Calculated longitudinal speed of sound, density, elastic constant C11 and transverse speed of sound for a set of crystals of space group I-4m2

For each of 18 crystals of space group I-4m2, we calculated the longitudinal speed of sound, density, elastic constant C11 and transverse speed of sound with PET-MAD-S 1.6, using UPET.

| crystal | longitudinal speed of sound (km/s) | density (g/cm³) | C11 (GPa) | transverse speed of sound (km/s) |
|---|---|---|---|---|
| Nb4CN2 | 6.8 | 8.0 | 480.72 | 3.53 |
| Si4GeC5 | 10.6 | 3.8 | 463.53 | 6.69 |
| TiMoC | 7.0 | 6.7 | 457.52 | 3.93 |
| TiSi4C5 | 10.4 | 3.4 | 435.54 | 6.02 |
| InSi2SbO8 | 7.8 | 5.4 | 365.29 | 4.25 |
| Si2GeSnC2 | 7.0 | 4.9 | 224.54 | 4.14 |
| Ge4C | 5.6 | 5.6 | 182.75 | 3.23 |
| Al3As2P | 6.2 | 3.3 | 135.90 | 3.59 |
| Al5As4P | 6.0 | 3.4 | 133.18 | 3.46 |
| Ga5As4P | 4.9 | 5.1 | 129.11 | 2.88 |
| AlGa4As5 | 4.9 | 4.9 | 125.43 | 2.85 |
| In2CuPS2 | 4.7 | 4.7 | 118.49 | 2.38 |
| Zn5TeSe2S2 | 4.6 | 5.0 | 111.82 | 2.48 |
| Mg3Be2Se4S | 5.3 | 3.4 | 104.20 | 2.83 |
| In5As4P | 4.1 | 5.4 | 96.37 | 2.15 |
| AlGa2Sb3 | 4.1 | 5.1 | 91.85 | 2.33 |
| LiIn2BiSe2 | 3.2 | 5.6 | 62.81 | 1.71 |
| KGaF4 | 3.9 | 3.3 | 56.23 | 2.16 |

The transverse speed of sound ranges from 1.71 km/s for LiIn2BiSe2 to 6.69 km/s for Si4GeC5. Sorting the table by transverse speed of sound shows the longitudinal speed of sound mostly increasing along with it. The rule does not hold for every pair. Although Ga5As4P has the higher transverse speed of sound (2.88 km/s, compared with 2.83 km/s for Mg3Be2Se4S), its longitudinal speed of sound of 4.9 km/s is lower than the 5.3 km/s of Mg3Be2Se4S. Averaged over the 4 crystals that contain silicon, the transverse speed of sound is 5.28 km/s. For the remaining crystals the mean is 2.82 km/s. The transverse speed of sound drops steadily as we move down the group in Al5As4P 3.46 km/s, Ga5As4P 2.88 km/s, In5As4P 2.15 km/s.